# Calculated maximum atomic spin moment and electron affinity of films that contain copper

Calculations with r2SCAN in VASP 6.6.1 gave the maximum atomic spin moment and electron affinity of the 6 films that contain copper shown below.

```
crystal	crystal structure	film	max. spin moment of an atom (μB)	electron affinity (eV)
Nb2Cu3O8(010)	P-1	14.4 Å	0.65	3.32
Rb2CuBr2Cl2(001)	Cmce	7.1 Å	0.52	5.34
Zn2CuAs2O8(001)	P-1	18.8 Å	0.67	6.14
CrCuS2(11-20)	R3m	6.9 Å	3.17	4.98
Na2CuF4(010)	P2_1/c	13.8 Å	0.76	3.82
MgCuO3(0001)	R-3	9.1 Å	0.83	7.52
```

Within this set, the electron affinity does not follow the maximum atomic spin moment in any recognizable way. Of all entries, CrCuS2(11-20) has the largest maximum atomic spin moment, at 3.17 μB. Rb2CuBr2Cl2(001) has the smallest, at 0.52 μB.